# Calculated work function and density of states near the Fermi level: films that contain titanium

19 films that contain titanium, work function and density of states near the Fermi level. All values calculated with vdW-DF-cx in SIESTA 5.4.2. The crystal structures were relaxed beforehand with PBEsol.

```
crystal           crystal structure                     film  work function (eV)  DOS within 0.2 eV of the Fermi level (states/eV per atom)
TiVO4(100)                  P-42_1m                    4.6 Å               5.022                                                      0.368
TiTaSi2(010)                  P-6m2                    4.4 Å               3.294                                                      0.924
Ti2SeS(11-20)                 P-6m2                   11.5 Å               3.568                                                      0.761
Ti2Ni3Pt3(111)                    –   9 Å, Ni at the surface               4.422                                                      0.684
Ti2VSi2Ge(001)                    –    9 Å, V at the surface               4.193                                                      0.933
TiNbCN(11-20)                  P3m1                    5.9 Å               3.403                                                      0.509
TiSiGe(001)                       –   9 Å, Ge at the surface               3.667                                                      0.800
ZrTiN2(11-20)                 P-6m2                    9.1 Å               3.072                                                      0.528
TiPt3(111)                        –   9 Å, Pt at the surface               5.306                                                      0.511
HfTiSi2(100)                 Pmn2_1                    7.4 Å               3.597                                                      0.582
TiTa2N3(001)                 I4/mmm                    6.5 Å               2.591                                                      0.662
TiPdGe(10-10)                 P-62m                    9.5 Å               4.347                                                      0.857
TiTaSi4(100)                   Amm2                    3.5 Å               4.539                                                      0.955
TiC(10-10)                 P6_3/mmc                    9.3 Å               3.456                                                      0.147
TiNiSi4(11-20)                 R-3m                    3.6 Å               4.148                                                      0.482
TiNb4AlC2(11-20)              P-6m2                    6.1 Å               3.148                                                      0.893
Ti2PdSi2Ge(001)                   –   9 Å, Pd at the surface               4.187                                                      0.642
Ti2Nb5Mn3(010)                    –  11 Å, Ti at the surface               4.292                                                      1.073
Ti4CN(100)                    I-4m2                    6.2 Å               3.130                                                      0.723
```

The data show no clear dependence of work function on density of states near the Fermi level.